## Density of states near the Fermi level and change in volume per atom of point defects in crystals that contain sulfur

Here we look at 20 point defects in crystals that contain sulfur. Their density of states near the Fermi level and change in volume per atom were calculated with PBE+D3(BJ) in VASP 6.6.1 and are given in the table.

```
crystal	crystal structure	defect	DOS within 0.4 eV of the Fermi level (states/eV per atom)	change in volume (%)
PtTeS	P3m1	25% Sb	0.30	5.946
TaSbSe2S2	P-6m2	25% I	0.55	5.718
NbMo3S8	Pmm2	Bi-doped, cell of 24 atoms	0.39	5.372
Pt2Se3S	P3m1	8.33% I	0.30	2.493
NbWS4	P-6m2	6.25% Sb	0.33	1.895
Sn2TeS3	P3m1	Sb-doped, cell of 24 atoms	0.26	1.790
Pt5Se8S2	P-3m1	12.5% Sb	0.28	1.546
PtSeS	P3m1	6.67% Bi	0.24	1.062
Sb2AsS2	C2/m	Te-doped, cell of 30 atoms	0.11	0.767
TiMoS4	P-6m2	Nb-doped, cell of 24 atoms	0.40	0.718
VSeS	P3m1	25% Br	0.44	0.587
TaMo3Se2S6	Pm	16.7% As	0.37	0.370
Pt2TeSeS2	Pm	Br-doped, cell of 24 atoms	0.31	0.157
NbMoS4	P-6m2	Ti-doped, cell of 24 atoms	0.35	-0.165
Pt4Te3Se3S2	P3m1	Sb-doped, cell of 36 atoms	0.30	-0.168
TaMoSe3S	P3m1	8.33% As, +1% biaxial strain in the (0001) plane	0.39	-0.594
NbMoSe2S2	P-6m2	12.5% Cl	0.33	-1.404
VS2	CdI2 type	P-doped, cell of 27 atoms	0.61	-1.582
NbWSe2S2	Pm	25% As	0.57	-1.586
Pt2TeSe2S	Pm	25% As	0.27	-1.947
```

In this table the density of states near the Fermi level and the change in volume per atom are not related in any clear way. Among the crystals that contain platinum, 7 in all, the mean density of states near the Fermi level is 0.29 states/eV per atom, while the remaining crystals average 0.39 states/eV per atom. The density of states near the Fermi level spans from 0.11 states/eV per atom for Te-doped Sb2AsS2 to 0.61 states/eV per atom for P-doped VS2.